We report here the density, mean nearest-neighbour distance, lattice parameter c and minimum direct gap of 14 crystals with the wurtzite structure, each calculated with TPSS in VASP.

```
crystal  density (g/cm³)  mean nearest-neighbour distance (Å)   c (Å)  minimum direct gap (eV)
BN                 3.450                                 1.57  4.2249                      8.5
BeO                2.976                                 1.65  4.3969                      7.5
AlN                3.231                                 1.90  4.9993                      4.1
GeC                5.913                                 1.97  5.2970                      3.0
MgO                2.794                                 1.98  5.0358                      3.5
ZnO                5.545                                 1.99  5.2573                      0.8
ZnS                4.036                                 2.35  6.2825                      2.3
GaP                4.058                                 2.37  6.3675                      1.4
ZnSe               5.141                                 2.47  6.6124                      1.5
CdS                4.583                                 2.57  6.8181                      1.3
InP                4.607                                 2.57  6.8796                      0.7
SiSn               4.393                                 2.62  7.0311                      0.2
ZnTe               5.511                                 2.66  7.1291                      1.4
CdTe               5.513                                 2.86  7.6409                      0.9
```

BN shows the largest minimum direct gap in the set, 8.5 eV, and SiSn the smallest, 0.2 eV. A larger mean nearest-neighbour distance mostly goes together with a smaller minimum direct gap.

For ZnTe and ZnO, the trend does not hold: the mean nearest-neighbour distance is 2.66 Å for ZnTe and 1.99 Å for ZnO, whereas the minimum direct gap is 1.4 eV and 0.8 eV, respectively, so the minimum direct gap of ZnTe is larger. A further exception is CdTe compared with InP: its mean nearest-neighbour distance is larger (2.86 Å against 2.57 Å), yet its minimum direct gap is larger (0.9 eV against 0.7 eV). For ZnO 0.8 eV, ZnS 2.3 eV, ZnSe 1.5 eV, ZnTe 1.4 eV, the steps down the group change the minimum direct gap in both directions.